Table of density, mean nearest-neighbour distance, shear modulus and bulk modulus for crystals that contain arsenic

This update covers 7 crystals that contain arsenic, with the density, mean nearest-neighbour distance, shear modulus and bulk modulus of each calculated with MACE-MPA-0+D3(BJ) in MACE.

```
crystal             density (g/cm³)  mean nearest-neighbour distance (Å)  shear modulus (GPa)  bulk modulus (GPa)
Sb4AsTe4Br (Cm)                6.26                                 2.92                13.26                  33
Ga2In2Sb3As (R3m)              5.56                                 2.66                21.40                  51
B6As5N (P31m)                  5.03                                 1.88                83.61                 150
In3AsP2 (I-4m2)                4.97                                 2.58                25.84                  68
Ge3As2P (C2/m)                 4.97                                 2.40                28.64                  51
CsCdAs3O6 (R3)                 4.20                                 1.93                 6.37                  21
Al3GaIn4As2P6 (Pm)             4.18                                 2.44                28.98                  78
```

Where the shear modulus is higher, the bulk modulus is usually higher too. Compare Ge3As2P with In3AsP2. The shear modulus is higher for Ge3As2P (28.64 GPa against 25.84 GPa), but the bulk modulus of Ge3As2P is lower (51 GPa against 68 GPa). The bulk modulus is highest for B6As5N and lowest for CsCdAs3O6, with values of 150 GPa and 21 GPa.